# Calculated net spin moment per atom and mean nearest-neighbour distance of films with (001) faces

Listed below are the net spin moment per atom and mean nearest-neighbour distance of 7 films with (001) faces, as calculated in Quantum ESPRESSO 7.5 with PBE.

| crystal | crystal structure | film | net moment per atom (μB) | mean nearest-neighbour distance (Å) |
|---|---|---|---|---|
| Co(001) | fcc | 3.5 Å | 1.8 | 2.37 |
| CrTe(001) | rock salt | 14.3 Å | 2.0 | 2.82 |
| Ba2RuO4(001) | I4/mmm | 6.8 Å | 0.3 | 2.25 |
| Co3Se4(001) | C2/m | 10.7 Å | 0.2 | 2.31 |
| FeWMo(001) | – | 13 Å, W at the surface | 0.7 | 2.59 |
| Fe2Ni3(001) | Immm | 12.7 Å | 1.5 | 2.47 |
| KMnS2(001) | C2/c | 9.7 Å | 0.6 | 2.45 |

The net spin moment per atom and the mean nearest-neighbour distance tend to increase together: crystals with a larger net spin moment per atom mostly show a larger mean nearest-neighbour distance. The tendency does not hold for Co(001) and FeWMo(001). The net spin moment per atom is 1.8 μB for Co(001) and 0.7 μB for FeWMo(001), but the mean nearest-neighbour distance of Co(001), 2.37 Å, is smaller than the 2.59 Å of FeWMo(001).